# Change in volume per atom and distance to the site's neighbours of point defects in crystals that contain arsenic

Calculations with r2SCAN in VASP gave the change in volume per atom and distance to the site's neighbours listed here for 6 point defects in crystals that contain arsenic.

```
crystal,crystal structure,defect,change in volume (%),mean distance to neighbours (Å)
ZnSiAs2,I-42d,12.5% Ga,0.533,2.4352
Mg4AsBr3Cl2,P-62m,25% Cu,-1.651,2.5603
Ga3AlAs4,Cm,6.25% Se,0.943,2.5627
In5As4P,R3m,6.25% Ge,0.058,2.6156
In4As3P,Amm2,16.7% Sn,3.136,2.7373
In4Sb3As,P-43m,25% Sn,3.027,2.8537
```

The change in volume per atom and the distance to the site's neighbours tend to rise together: a larger change in volume per atom usually goes with a larger distance to the site's neighbours. The tendency does not hold for ZnSiAs2 with 12.5% Ga and Mg4AsBr3Cl2 with 25% Cu. Although the change in volume per atom of ZnSiAs2 with 12.5% Ga, 0.533 %, is larger than that of Mg4AsBr3Cl2 with 25% Cu, -1.651 %, its distance to the site's neighbours of 2.4352 Å is smaller than the 2.5603 Å of Mg4AsBr3Cl2 with 25% Cu. Averaged over the 3 crystals that contain indium, the change in volume per atom is 2.074 %. For the rest it is -0.058 %. In4As3P with 16.7% Sn has the largest change in volume per atom, 3.136 %, while Mg4AsBr3Cl2 with 25% Cu has the smallest, -1.651 %.